Computed maximum atomic spin moment and shear modulus of crystals that contain platinum

PBE calculations in VASP 6.6.1 gave the maximum atomic spin moment and shear modulus listed here for 7 crystals that contain platinum.

```
crystal        structure  max. spin moment of an atom (μB)  shear modulus (GPa)
MnPtAs      half-Heusler                               3.8                   18
MnPtSb      half-Heusler                               3.9                   29
DyPtBi      half-Heusler                               4.7                   30
Fe2Co2NiPt        P4/mmm                               2.8                   69
Fe2PdPt           P4/mmm                               2.9                   85
Fe2Ni9Pt           P-3m1                               2.9                   91
CoNiPt2             Pmmm                               2.0                  104
```

The shear modulus ranged from 18 GPa for MnPtAs to 104 GPa for CoNiPt2. In most pairs of crystals, the one with the higher shear modulus had the smaller maximum atomic spin moment.

Against this tendency, DyPtBi had a higher shear modulus than MnPtAs (30 GPa and 18 GPa) but a larger maximum atomic spin moment (4.7 μB and 3.8 μB). A mean shear modulus of 88 GPa was found for the 3 crystals that contain nickel, and of 40 GPa for the others.